### Crystals of space group Immm: mean nearest-neighbour distance and formation energy

Below are 21 crystals of space group Immm with their mean nearest-neighbour distance and formation energy. The values come from PET-OMAD-S calculations run in UPET. The mean atomic mass is not a calculated result. It follows from the chemical formula.

\begin{tabular}{lrrr}
\hline
crystal & mean atomic mass (u) & mean nearest-neighbour distance (Å) & formation energy (eV/atom) \\
\hline
Zr3Hf2C2N3 & 69.7 & 2.2648 & -1.624 \\
Sc2GaN3 & 33.6 & 2.1649 & -1.411 \\
K2Au3 & 133.8 & 2.9673 & -0.242 \\
Ca3Zn4P4 & 46.0 & 2.5532 & -0.638 \\
Hf3C2N & 95.6 & 2.2770 & -1.400 \\
ScTi2N3 & 30.5 & 2.1141 & -2.014 \\
GaIn3Te3Se & 109.5 & 2.9074 & -0.294 \\
CdPb2TeSe2 & 135.4 & 2.9564 & -0.437 \\
NbMoB4 & 38.7 & 1.9784 & -0.555 \\
Hf2Ti5N7 & 49.6 & 2.1195 & -1.933 \\
YAl4N5 & 26.7 & 2.0315 & -1.275 \\
Sc2InN3 & 41.1 & 2.2208 & -1.303 \\
Sc2AlN3 & 26.5 & 2.1220 & -1.763 \\
Pb3TeSe2 & 151.2 & 3.0583 & -0.465 \\
Y2Sc3N5 & 38.3 & 2.2731 & -1.960 \\
W2MoSi6 & 70.2 & 2.5920 & -0.496 \\
TaNb2C3 & 67.1 & 2.2119 & -0.653 \\
Ti2Nb3CN4 & 44.2 & 2.1435 & -1.361 \\
Zr2NbC3 & 51.9 & 2.2742 & -0.876 \\
Ag5I2Cl3 & 90.0 & 2.7536 & -0.347 \\
ZrV4N5 & 36.5 & 2.0224 & -1.284 \\
\hline
\end{tabular}

Where the mean nearest-neighbour distance is larger, the mean atomic mass is mostly higher too. Compare Sc2AlN3 with NbMoB4. With 2.1220 Å against 1.9784 Å, Sc2AlN3 has the larger mean nearest-neighbour distance. Its mean atomic mass, however, is lower, at 26.5 u against 38.7 u. Y2Sc3N5 and Hf2Ti5N7 form a further exception. For Y2Sc3N5 the mean nearest-neighbour distance is 2.2731 Å and for Hf2Ti5N7 it is 2.1195 Å, so Y2Sc3N5 has the larger mean nearest-neighbour distance. Even so, the mean atomic mass of Y2Sc3N5, 38.3 u, is lower than that of Hf2Ti5N7, 49.6 u. With 2.2770 Å and 2.2731 Å, Hf3C2N and Y2Sc3N5 have almost equal mean nearest-neighbour distances. Their mean atomic masses, 95.6 u and 38.3 u, are clearly apart. Replacing one element by the next one down its group raises the mean nearest-neighbour distance each time: Sc2AlN3 2.1220 Å, Sc2GaN3 2.1649 Å, Sc2InN3 2.2208 Å.